Crystals that contain scandium: Debye temperature, Young's modulus and bulk modulus

The table lists the Debye temperature, Young's modulus and bulk modulus of 8 crystals that contain scandium. All values were calculated with PET-OMAD-S in UPET 0.3.1.

| crystal | elastic Debye temperature (K) | Young's modulus (GPa) | bulk modulus (GPa) |
|---|---|---|---|
| Sc3Al2N5 (C2/m) | 923.46 | 378.56 | 213.37 |
| ScVNO (R3m) | 749.10 | 315.04 | 210.72 |
| Y2ScAlGaIn3N8 (Cm) | 534.83 | 234.85 | 178.46 |
| ScAl2InN4 (Cm) | 550.95 | 173.35 | 158.84 |
| ScAgSn (half-Heusler) | 266.80 | 90.20 | 79.76 |
| CuScO2 (P6_3/mmc) | 371.44 | 85.38 | 142.86 |
| Sc3Hf (P-6m2) | 267.01 | 75.90 | 57.09 |
| LaLu4Sc3S12 (Pm) | 256.78 | 64.01 | 62.74 |

The bulk modulus is highest for Sc3Al2N5 and lowest for Sc3Hf. The two values are 213.37 GPa and 57.09 GPa. In most cases, where the Young's modulus is higher, the bulk modulus is higher. Not all pairs follow the trend. ScAgSn has a higher Young's modulus than CuScO2 (90.20 GPa vs. 85.38 GPa). Its bulk modulus is lower, though: 79.76 GPa vs. 142.86 GPa. Mean bulk modulus: 190.35 GPa for the 4 crystals that contain nitrogen, 85.61 GPa for the others.